In this section we compare 6 crystals with the half-Heusler structure. With MACE-MPA-0 in MACE, we calculate their Poisson's ratio, elastic constant C12, lattice parameter a and elastic constant C11, which the table lists.

```
crystal,Poisson's ratio,C12 (GPa),a (Å),C11 (GPa)
ScNiBi,0.2745,60.91,6.26,167.6
TiOsTe,0.3729,155.69,6.15,248.5
ScNiSb,0.2653,75.07,6.11,208.5
ScNiAs,0.2837,97.65,5.82,209.1
TiFeTe,0.3584,137.91,5.81,283.0
ScNiP,0.2898,100.45,5.65,214.8
```

Crystals with a higher elastic constant C12 tend to have a higher Poisson's ratio as well. Compared with ScNiBi, ScNiSb goes against the trend. It has a higher elastic constant C12, 75.07 GPa instead of 60.91 GPa, and still its Poisson's ratio of 0.2653 is lower than the 0.2745 of ScNiBi. Here only one element changes, each time to the one below it in the same group, and the Poisson's ratio goes up at some steps and down at others (ScNiP 0.2898, ScNiAs 0.2837, ScNiSb 0.2653, ScNiBi 0.2745).